A comparison of Fermi velocity, product of resistivity and mean free path and electron mean free path at 300 K across crystals that contain palladium

This table summarises the Fermi velocity, product of resistivity and mean free path and electron mean free path at 300 K of 10 crystals that contain palladium. The values are not measured but were calculated with PBEsol in the unnamed plane-wave code.

```
crystal      structure  mean Fermi velocity (×10⁵ m/s)  resistivity × mean free path (×10⁻¹⁶ Ω m²)  electron mean free path at 300 K (nm)
PdIrO2            R-3m                             3.2                                        25.6                                  12.82
PdRh2             Immm                             3.2                                         4.4                                   4.93
PdPt3           I4/mmm                             3.3                                         4.4                                   5.37
PdPt            P4/mmm                             3.4                                         4.0                                   7.06
Nb3Pd             Cmmm                             4.6                                         7.7                                   4.96
PdRhO2            R-3m                             5.4                                        25.4                                  25.77
PdTeSe            P3m1                             5.9                                        13.3                                   7.21
CdPd           WC type                             7.8                                         9.8                                  21.34
AuPdSnSb          P3m1                             8.7                                        11.6                                   8.38
In2Pd     antifluorite                            11.7                                         9.1                                  16.27
```

The product of resistivity and mean free path and the electron mean free path at 300 K rise together in most cases, though not in every pair of crystals. PdTeSe departs from this trend. Its product of resistivity and mean free path is larger than that of In2Pd (13.3 ×10⁻¹⁶ Ω m² against 9.1 ×10⁻¹⁶ Ω m²), yet its electron mean free path at 300 K is shorter (7.21 nm against 16.27 nm). Of the crystals listed, PdIrO2 has the largest product of resistivity and mean free path, at 25.6 ×10⁻¹⁶ Ω m², and PdPt the smallest product of resistivity and mean free path, at 4.0 ×10⁻¹⁶ Ω m².